# Elastic constant C13, Young's modulus, volume per atom and longitudinal speed of sound of crystals that contain hydrogen, calculated

This memo covers 14 crystals that contain hydrogen. For each, elastic constant C13, Young's modulus, volume per atom and longitudinal speed of sound were calculated with PET-MAD-S 1.6, using UPET.

| crystal | structure | C13 (GPa) | Young's modulus (GPa) | volume per atom (Å³) | longitudinal speed of sound (km/s) |
|---|---|---|---|---|---|
| H4NF | P6_3mc | 26.81 | 15 | 10.0 | 6.18 |
| Cs3HBr2 | P-6m2 | 7.46 | 11 | 43.5 | 2.13 |
| BaAsH | R3m | 23.00 | 49 | 26.0 | 3.62 |
| Ba2HF3 | R3m | 31.23 | 69 | 19.9 | 4.36 |
| BaPH | R3m | 23.45 | 54 | 24.5 | 4.11 |
| PdSnH6 | R-3 | 24.89 | 42 | 11.4 | 3.52 |
| CuH2 | rutile | 89.25 | 85 | 7.1 | 5.18 |
| InH2F | P4/mmm | 8.84 | 72 | 15.0 | 5.18 |
| LiAgH3 | R3c | 33.87 | 61 | 9.3 | 4.35 |
| Cs2HF | R-3m | 11.75 | 22 | 29.3 | 2.58 |
| LiGaPdH6 | P-31c | 32.88 | 74 | 8.6 | 4.88 |
| Sr2ZnH6 | I4/mmm | 31.86 | 66 | 11.8 | 4.45 |
| KHBr2 | I4/mcm | 7.17 | 20 | 27.7 | 2.85 |
| Na3SiH7 | P4/mbm | 15.65 | 35 | 10.4 | 5.48 |

The volume per atom ranges from 7.1 Å³ for CuH2 to 43.5 Å³ for Cs3HBr2. Sorting by elastic constant C13 roughly reverses the order by volume per atom. A higher elastic constant C13 mostly means a smaller volume per atom. Ba2HF3 and Na3SiH7 do not fit. With 31.23 GPa against 15.65 GPa, Ba2HF3 has the higher elastic constant C13. Its volume per atom, 19.9 Å³, is nonetheless larger than that of Na3SiH7, 10.4 Å³.